## Calculated net spin moments per atom for crystals that contain lead

Calculations with PBE in GPAW 26.7.0 give the net spin moments per atom of the 16 crystals that contain lead shown in the table. Before the calculations, each structure was relaxed using PBEsol. The mean atomic mass follows from the formula alone and is not computed.

<table>
<tr><th>crystal</th><th>net moment per atom (μB)</th><th>mean atomic mass (u)</th></tr>
<tr><td>ZrMn2PbO6 (R3)</td><td>0.199</td><td>50.43</td></tr>
<tr><td>Li6FePb2 (P-62m)</td><td>0.269</td><td>56.88</td></tr>
<tr><td>SrRu2PbO6 (Fm-3m)</td><td>0.341</td><td>59.30</td></tr>
<tr><td>Rb4MoPbCl12 (R-3m)</td><td>0.106</td><td>59.47</td></tr>
<tr><td>VPbO3 (P4mm)</td><td>0.200</td><td>61.23</td></tr>
<tr><td>TiMnPb2O6 (P4/mmm)</td><td>0.300</td><td>61.32</td></tr>
<tr><td>MnCu2PbS4 (I-42m)</td><td>0.381</td><td>64.68</td></tr>
<tr><td>VPb2SbO6 (Pmm2)</td><td>0.075</td><td>68.31</td></tr>
<tr><td>RuPbO3 (cubic perovskite)</td><td>0.294</td><td>71.25</td></tr>
<tr><td>TiSnPbC (Pmm2)</td><td>0.397</td><td>96.45</td></tr>
<tr><td>Ti2Sn2Pb3C3 (P3m1)</td><td>0.237</td><td>99.08</td></tr>
<tr><td>NbCrPb (P-62m)</td><td>0.669</td><td>117.37</td></tr>
<tr><td>Sr2Mn2ZnPb3 (I4mm)</td><td>0.812</td><td>121.51</td></tr>
<tr><td>FePb2TeSe2 (P3m1)</td><td>0.625</td><td>125.96</td></tr>
<tr><td>Fe3RuPb4 (R3)</td><td>0.900</td><td>137.18</td></tr>
<tr><td>MnFePb4 (I422)</td><td>0.897</td><td>156.60</td></tr>
</table>

The net spin moment per atom ranges from 0.075 μB for VPb2SbO6 to 0.900 μB for Fe3RuPb4. Crystals with a higher mean atomic mass tend to have a larger net spin moment per atom as well. An exception: VPb2SbO6 has a higher mean atomic mass than Li6FePb2 (68.31 u and 56.88 u), but the net spin moment per atom of VPb2SbO6, 0.075 μB, is smaller than that of Li6FePb2, 0.269 μB. For the 4 entries that contain iron, the net spin moment per atom averages 0.673 μB. For all other entries it averages 0.334 μB.

These results say nothing about whether each crystal can be made, and some of the crystals are known only from calculations.